# Calculated longitudinal speed of sound, volume per atom and maximum zone-centre phonon frequency without LO shift of crystals of space group Amm2 that contain phosphorus

We calculated the longitudinal speed of sound, volume per atom and maximum zone-centre phonon frequency without LO shift of 7 crystals of space group Amm2 that contain phosphorus with PET-OMAD-S in UPET 0.3.1 and give the results in the table.

| crystal | longitudinal speed of sound (km/s) | volume per atom (Å³) | max. phonon at Γ, no LO shift (cm⁻¹) |
|---|---|---|---|
| MoPN3 | 8.196 | 13.26 | 1034.99 |
| Al4AsP3 | 6.976 | 21.04 | 422.55 |
| Al4As3P | 5.960 | 22.25 | 395.93 |
| Al4BiP3 | 5.419 | 22.80 | 428.96 |
| Ga2In2SbP3 | 4.549 | 24.71 | 323.48 |
| AlIn3Sb2P2 | 4.161 | 28.30 | 357.15 |
| K5PS4Cl2 | 3.599 | 30.01 | 533.85 |

No crystal here has a longitudinal speed of sound above that of MoPN3, which is 8.196 km/s, and none has one below that of K5PS4Cl2, which is 3.599 km/s. Whatever is first when sorted by volume per atom is last when sorted by longitudinal speed of sound, and so on through the whole table.